Calculated band gaps for crystals of two elements

Here we compare band gaps for 10 crystals of two elements. The values come from calculations with PBE, run in PySCF 2.15.1. Each crystal structure was first relaxed with PBEsol, then used in these calculations. The formula fixes the mean atomic mass. It is not an output of the calculations.

```
crystal  structure  mean atomic mass (u)  band gap (eV)
Ge7Pb         P3m1                    89          0.000
CaSb2         Cmcm                    95          0.000
NbW           Cmmm                   138          0.000
Si5C3         Amm2                    22          0.000
RuSi     CsCl type                    65          0.000
CrSi2       P6_222                    36          0.362
Ba5P4         Pnma                    90          0.880
BaTe     rock salt                   132          1.362
TlBr     CsCl type                   142          1.711
Al2O3         R-3c                    20          6.118
```

Mean atomic mass and band gap do not follow each other in any clear way in this set.